The table lists the density and density of states near the Fermi level of 9 crystals of space group Fm-3m. All values were calculated with r2SCAN in the unnamed code.

\begin{tabular}{lrr}
\hline
crystal & density (g/cm³) & DOS within 0.2 eV of the Fermi level (states/eV per atom) \\
\hline
Ba2ScZrO6 & 5.70 & 0.7 \\
Ba2CeRuO6 & 6.79 & 0.4 \\
Ta3Nb & 14.63 & 1.3 \\
Ba2ScHfO6 & 6.75 & 0.7 \\
Ta3Mo & 15.33 & 1.0 \\
Ba2ScSnO6 & 6.17 & 0.8 \\
Ba2ScTiO6 & 5.65 & 0.7 \\
VW3 & 16.43 & 0.4 \\
Ta3Ru & 16.09 & 0.6 \\
\hline
\end{tabular}

No clear tendency links the density to the density of states near the Fermi level in these data. Of all entries, the density of VW3 is highest (16.43 g/cm³). That of Ba2ScTiO6 is lowest (5.65 g/cm³). Averaged over the 5 crystals that contain oxygen, the density is 6.21 g/cm³. Averaged over the others, it is 15.62 g/cm³. Consider Ba2ScTiO6 5.65 g/cm³, Ba2ScZrO6 5.70 g/cm³, Ba2ScHfO6 6.75 g/cm³. One element is replaced by the next one down its group. The density rises every time.